The table below lists 11 crystals of four elements with their band gap and density. All values were calculated with PBE in CP2K 2026.2.

```
crystal	band gap (eV)	density (g/cm³)
Nb2NiPtSi2 (P2_1/m)	0.000	9.4
SrHf2PbO6 (Pmm2)	3.363	8.7
ZrNbPb2O6 (P4/m)	0.000	8.1
BaSrPb2O6 (Imm2)	0.367	7.6
Cd3PbTe2Se2 (R3m)	0.000	7.1
La2MgTiO6 (P2_1/c)	3.301	5.9
Sr2PtSO6 (C2/m)	1.801	5.6
Ca2ZrHfO6 (P4/mmm)	3.410	5.3
Zn5Te2Se2S (Cm)	0.828	5.1
ZrSi3Ge2C2 (Amm2)	0.000	4.2
CsPbICl2 (Pmmm)	2.638	4.1
```

We do not see any clear link between band gap and density for these crystals.